Calculations with PBE, performed in VASP 6.6.1, provide the density and mean nearest-neighbour distance of the 16 crystals of four elements tabulated below. The mean atomic mass in the table is not a calculated result but follows directly from the chemical formula.

| crystal | structure | density (g/cm³) | mean atomic mass (u) | mean nearest-neighbour distance (Å) |
|---|---|---|---|---|
| HfTi2GeO8 | Cm | 5.40 | 40 | 1.939 |
| LiAg2AsO4 | I-42m | 5.43 | 45 | 1.959 |
| ScAlIn2N4 | I-42m | 5.24 | 45 | 2.013 |
| Mg2TaAlO6 | Fm-3m | 5.27 | 35 | 2.035 |
| Ti2Mo2CN | Imm2 | 6.82 | 52 | 2.038 |
| ZrTi2V2N5 | Cm | 6.04 | 36 | 2.052 |
| KTi2AlO6 | P4/mmm | 3.72 | 26 | 2.054 |
| NaNb2BiO6 | P4mm | 6.37 | 51 | 2.126 |
| PrInPdO4 | I4mm | 7.59 | 61 | 2.165 |
| NaLaZr2O6 | Fm-3m | 5.15 | 44 | 2.242 |
| TaSi4Ge4C | R3m | 5.00 | 60 | 2.283 |
| NbCo2NiSi2 | Pmn2_1 | 7.26 | 54 | 2.351 |
| MgZnCdS3 | P3m1 | 3.58 | 50 | 2.429 |
| GaInTeSe | C2 | 5.35 | 98 | 2.723 |
| GaTlBiI | P6_3mc | 6.40 | 152 | 2.910 |
| Cs2ScAuI6 | P4/mmm | 4.76 | 127 | 3.117 |

In general, the mean nearest-neighbour distance is larger where the mean atomic mass is higher. A counterexample is provided by LiAg2AsO4 and KTi2AlO6. The former has the higher mean atomic mass, 45 u as opposed to 26 u, but the smaller mean nearest-neighbour distance, 1.959 Å as opposed to 2.054 Å. Another case of this kind concerns Ti2Mo2CN and NaLaZr2O6. The mean atomic mass of Ti2Mo2CN, at 52 u, is higher than the 44 u found for NaLaZr2O6. Nevertheless, its mean nearest-neighbour distance is smaller, with 2.038 Å compared with 2.242 Å. The crystals Cs2ScAuI6 and HfTi2GeO8 mark the two ends of the range in mean nearest-neighbour distance, with 3.117 Å and 1.939 Å, respectively.